Calculated values: minimum direct gaps of crystals of three elements

The table lists the minimum direct gaps of 16 crystals of three elements, calculated with HSEsol in VASP 6.6.1. The geometries used here come from an earlier relaxation with PBEsol. Unlike the other columns, the mean atomic mass derives from the formula rather than from the calculations.

```
crystal             minimum direct gap (eV)  mean atomic mass (u)
HgZnTe2 (P3m1)                         0.73                 130.3
GaAlSb2 (P3m1)                         1.15                  85.1
Ga2InP3 (P3m1)                         1.83                  57.9
BaCu2O2 (I4_1/amd)                     2.57                  59.3
Ta2Pb2O7 (Fd-3m)                       2.59                  80.8
MgZn3O4 (R3m)                          2.68                  35.6
NaYbSe2 (R-3m)                         3.80                  88.5
TiGeO3 (P4mm)                          3.97                  33.7
WSnO5 (Pmc2_1)                         4.03                  54.6
ScBiO3 (R3c)                           4.32                  60.4
PbClF (P4/nmm)                         4.46                  87.2
TaAlO4 (P-4m2)                         4.48                  45.3
CaTiO3 (R3m)                           4.50                  27.2
ScInO3 (R32)                           4.67                  41.6
ZrSi3O8 (Cmmm)                         4.74                  25.3
AlB2N3 (Cmc2_1)                        6.16                  15.1
```

The minimum direct gap ranges from 0.73 eV for HgZnTe2 to 6.16 eV for AlB2N3. Where the minimum direct gap is larger, the mean atomic mass is usually lower. Take PbClF and Ga2InP3. The minimum direct gap of PbClF is larger, 4.46 eV against 1.83 eV, but its mean atomic mass, 87.2 u, is higher than that of Ga2InP3, 57.9 u. PbClF and CaTiO3 have nearly the same minimum direct gap (4.46 eV and 4.50 eV) but clearly different values of the mean atomic mass, at 87.2 u and 27.2 u.